### Calculated mean nearest-neighbour distance and surface energy for films with (100) faces

The table below lists mean nearest-neighbour distance and surface energy for 8 films with (100) faces, calculated with EAM in LAMMPS.

| crystal | crystal structure | film | mean nearest-neighbour distance (Å) | surface energy (J/m²) |
|---|---|---|---|---|
| FeCo(100) | Cmmm | 8.5 Å | 2.4350 | 2.0 |
| AlCu(100) | C2/m | 8.8 Å | 2.4492 | 1.2 |
| FeCoNi(100) | Imm2 | 6.2 Å | 2.4644 | 2.0 |
| CoCu(100) | C2/m | 16.2 Å | 2.4988 | 1.7 |
| NiPd(100) | Pmmn | 9.4 Å | 2.5381 | 1.8 |
| AuPd(100) | P4/nmm | 7.2 Å | 2.6954 | 1.4 |
| TaW(100) | C2/m | 11.2 Å | 2.7602 | 2.7 |
| ZrTi(100) | Pmmn | 6.1 Å | 2.9559 | 1.6 |

Sorting by surface energy does not bring the mean nearest-neighbour distances into any recognisable order. Of all entries, ZrTi(100) shows the largest mean nearest-neighbour distance (2.9559 Å) and FeCo(100) the smallest (2.4350 Å).